The table lists the band gap and volume per atom of 8 crystals that contain sulfur, calculated with WC in SIESTA 5.4.2. The band gaps given here, computed with WC, are expected to lie below measured values.

| crystal | band gap (eV) | volume per atom (Å³) |
|---|---|---|
| ZnAu2SiS4 (I-42m) | 0.5 | 20.43 |
| HgS (P6_3mc) | 0.0 | 26.03 |
| Sc2Ge2Te3S2 (Cm) | 0.5 | 25.36 |
| Na4SeS (P4/mmm) | 2.2 | 24.85 |
| SrAs2S6 (P-31m) | 0.0 | 23.68 |
| ScCuS2 (P3m1) | 0.8 | 17.69 |
| ZnAg2SnS4 (I-42m) | 0.2 | 22.71 |
| TiAgS2 (P-3m1) | 0.0 | 16.86 |

Across these crystals, the volume per atom does not follow the band gap in any evident way. Among these crystals, the volume per atom of HgS is largest, at 26.03 Å³. That of TiAgS2 is smallest, at 16.86 Å³.